Distance to the site's neighbours, density of states near the Fermi level and change in volume per atom of point defects in crystals that contain silicon

Each row of the table is one of 14 point defects in crystals that contain silicon, and the columns give the distance to the site's neighbours, density of states near the Fermi level and change in volume per atom. All values come from calculations with PBE, run in VASP.

| crystal | crystal structure | defect | mean distance to neighbours (Å) | DOS within 0.4 eV of the Fermi level (states/eV per atom) | change in volume (%) |
|---|---|---|---|---|---|
| Ni2SiGe | Pmc2_1 | 25% Co | 2.56 | 0.5 | -0.3 |
| Pd4SiGe | P-6 | Ga-doped, cell of 36 atoms | 2.63 | 0.3 | 0.0 |
| Ca3LaSi8 | P-4m2 | 6.25% Al | 2.43 | 0.3 | 0.3 |
| PdPt3Si4 | Pm | 12.5% As | 2.71 | 0.3 | 2.2 |
| VCo2Si6 | P-3m1 | In-doped, cell of 36 atoms | 2.68 | 0.5 | 1.9 |
| Si3Ge3Sn4 | Imm2 | 12.5% Al | 2.59 | 0.1 | -2.2 |
| Si4GeC | Cm | N-doped, cell of 36 atoms | 2.05 | 0.1 | 0.2 |
| Zr3Co2Ni2Si5 | Pmm2 | 25% Mn | 2.54 | 0.4 | 0.3 |
| PdPtSi2 | Cc | 12.5% Ga | 2.66 | 0.3 | 0.7 |
| Si3Sn | Cm | 11.1% Al | 2.50 | 0.1 | -1.3 |
| CoPtSiGe | Pm | 25% Ga | 2.64 | 0.4 | 1.3 |
| Si3C | P-4m2 | Co-doped, cell of 32 atoms | 2.03 | 0.2 | -3.2 |
| HfSi5Ge2C4 | Pmm2 | 25% N | 1.95 | 0.3 | -0.2 |
| Ni3PtSi2Ge2 | P4mm | 25% Al, −1% biaxial strain in the (001) plane | 2.62 | 0.3 | 0.5 |

The distance to the site's neighbours and the change in volume per atom tend to go together in this table: a larger distance to the site's neighbours usually comes with a larger change in volume per atom. Si3Ge3Sn4 with 12.5% Al and N-doped Si4GeC go against this tendency. The distance to the site's neighbours of Si3Ge3Sn4 with 12.5% Al (2.59 Å) is larger than that of N-doped Si4GeC (2.05 Å), yet its change in volume per atom (-2.2 %) is smaller than the change in volume per atom of N-doped Si4GeC (0.2 %). If the table is split into the 4 crystals that contain platinum and the rest, the mean change in volume per atom is 1.2 % for the first group and -0.5 % for the second. Si3Ge3Sn4 with 12.5% Al and Ni3PtSi2Ge2 with 25% Al have nearly the same distance to the site's neighbours (2.59 Å and 2.62 Å), but clearly different values of the change in volume per atom: -2.2 % and 0.5 %. Of all crystals in the table, PdPt3Si4 with 12.5% As has the largest change in volume per atom (2.2 %) and Co-doped Si3C the smallest (-3.2 %).